This table covers 15 crystals of space group R-3m. It gives their longitudinal speed of sound and shear modulus, calculated with PET-OMat-S. The program was UPET.

| crystal | longitudinal speed of sound (km/s) | shear modulus (GPa) |
|---|---|---|
| FeCoPt2 | 4.47 | 91.41 |
| Ta2Re3 | 4.90 | 129.89 |
| NbVSi2 | 6.44 | 48.67 |
| Fe2PI | 3.78 | 42.46 |
| CdFe6Si | 3.66 | 42.07 |
| K4SnP2 | 3.29 | 7.38 |
| CaAs2C | 3.47 | 4.71 |
| Ni3Au | 4.63 | 59.07 |
| AlCoAg2 | 4.38 | 31.09 |
| Zr2FeAu3 | 3.86 | 37.94 |
| Ta2Nb3N5 | 5.86 | 67.49 |
| Cu2SO | 5.51 | 42.20 |
| ZnPdO2 | 5.33 | 50.54 |
| Sc2TeSe | 4.62 | 33.05 |
| SiC4 | 13.73 | 257.72 |

SiC4 has the highest longitudinal speed of sound in the table, 13.73 km/s. K4SnP2 has the lowest longitudinal speed of sound, 3.29 km/s. There is a positive tendency. Where the shear modulus is higher, the longitudinal speed of sound is mostly higher too. Compare FeCoPt2 and Cu2SO. The shear modulus of FeCoPt2 is higher: 91.41 GPa against 42.20 GPa. But its longitudinal speed of sound is lower: 4.47 km/s against 5.51 km/s. For the 3 crystals that contain silicon, the longitudinal speed of sound averages 7.94 km/s. The remaining crystals average 4.51 km/s.